Computed mean nearest-neighbour distance and density of states near the Fermi level of selected films that contain tellurium

We report calculated mean nearest-neighbour distance and density of states near the Fermi level for 13 films that contain tellurium. Calculations used r2SCAN in the unnamed code.

```
crystal	crystal structure	film	mean nearest-neighbour distance (Å)	DOS within 0.2 eV of the Fermi level (states/eV per atom)
Ni3Te2(100)	P2_1/m	12.2 Å	2.5003	0.89
Cu2SiTe3(100)	Imm2	8.4 Å	2.5158	0.16
Cu2SnTe3(100)	Imm2	8.6 Å	2.5689	0.55
RhTe2(11-20)	CdI2 type	9.8 Å	2.5747	0.61
Ta4InTe4Se4(001)	F-43m	5.6 Å	2.6187	0.70
Cd4TeS3(11-20)	R-3m	9.7 Å	2.6657	0.14
Pd2Te3(11-20)	R-3	10.6 Å	2.6711	0.46
Cd2TeSe(110)	–	8 Å, Te at the surface	2.7906	0.23
ScTe(11-20)	NiAs type	10.1 Å	2.8698	0.76
Sb3Te2(11-20)	R-3m	10.5 Å	2.8843	0.38
In3SbTe2(100)	Immm	6.5 Å	2.9680	0.54
InCd2Te3(001)	–	9 Å, Cd at the surface	3.0112	0.37
La4InTe3(100)	I4/mmm	6.4 Å	3.2202	0.53
```

The density of states near the Fermi level ranges from 0.14 states/eV per atom for Cd4TeS3(11-20) to 0.89 states/eV per atom for Ni3Te2(100). Mean nearest-neighbour distance and density of states near the Fermi level show no systematic correlation here.